For 9 point defects in crystals that contain tellurium, gap between filled and empty levels and defect formation energy were computed at the PBEsol level with VASP, as listed below.

```
crystal,crystal structure,defect,gap between filled and empty levels (eV),defect formation energy (eV)
Ge3TeSeS,Cm,"Ge interstitial, cell of 25 atoms",0.00,2.3
BiSb3Te6,–,"Te vacancy (site 4 of 6), sheet, cell of 19 atoms",0.12,1.8
Sn3TeSe2,P-3m1,"Sn-on-Te antisite, cell of 24 atoms",0.00,1.4
BiSb3Te2Se4,–,"Se vacancy (site 1 of 4), sheet, cell of 19 atoms",0.27,1.4
AlAgTeSe,I2_12_12_1,"Ag vacancy, cell of 31 atoms",0.00,0.7
Ge2BiSb3Te8,Pm,"Cu interstitial, cell of 29 atoms",0.00,0.5
Cd3HgTe4,Pm,"Hg-on-Cd antisite (site 2 of 3), cell of 32 atoms",0.14,0.5
Ge4Te2SeS,Pm,"Te-on-Se antisite, −1.5% biaxial strain in the (010) plane, cell of 32 atoms",0.11,0.4
Hg4Te3Se,P-43m,"Se-on-Te antisite, cell of 32 atoms",0.00,-0.1
```

The gap between filled and empty levels and the defect formation energy do not follow each other in any clear way here. The Ge interstitial in Ge3TeSeS has the highest defect formation energy in the table, 2.3 eV, and the Se-on-Te antisite in Hg4Te3Se the lowest, -0.1 eV.